### Mean nearest-neighbour distance and minimum optical phonon frequency for a set of crystals of four elements

Listed below are 18 crystals of four elements with their mean nearest-neighbour distance and minimum optical phonon frequency. These are calculated values, obtained with MACE-MPA-0+D3(BJ) in MACE 0.3.16.

```
crystal             mean nearest-neighbour distance (Å)  min. optical phonon at Γ (cm⁻¹)
Zn2Be3Cd2Se7 (R3m)                               2.3320                             23.3
ScNbPb2O6 (P4/mmm)                               2.1617                           -191.5
Sr2HfTiO6 (Pmm2)                                 2.0980                           -144.8
Hf2SiPbO8 (I-4m2)                                1.8816                            -41.2
KScSn2O6 (Amm2)                                  2.1027                             51.4
Ca2TiSnO6 (P4mm)                                 2.0436                            -32.2
ScAlB2N4 (P-42m)                                 1.7281                            245.0
Sb4AsTe4Br (Cm)                                  2.9240                             40.5
ScInCu2O4 (C2/m)                                 1.9175                             79.7
AgAuBr2O8 (R3m)                                  1.7790                            -68.3
SiGe2SnO8 (P3m1)                                 1.6964                           -162.1
Ba2ZrPbO6 (Fm-3m)                                2.2906                           -112.8
Zr2TiSe3S3 (P3m1)                                2.5548                             18.5
LaLuAl2O6 (R32)                                  1.9776                           -107.1
Ba2SrTi3O9 (Amm2)                                2.0711                            -87.3
Sc2TaNbO8 (P2)                                   1.9585                            112.5
MgZn2SnO4 (P-42m)                                2.0356                             72.8
LuSc2AlO6 (P-6m2)                                2.0080                           -120.6
```

There is no evident connection between the minimum optical phonon frequency and the mean nearest-neighbour distance among these crystals. Of the crystals in the table, Sb4AsTe4Br has the largest mean nearest-neighbour distance, at 2.9240 Å, and SiGe2SnO8 has the smallest mean nearest-neighbour distance, at 1.6964 Å.

I should point out that a negative phonon frequency in the table stands for an imaginary one, and that its presence shows the structure is not stable in the form considered.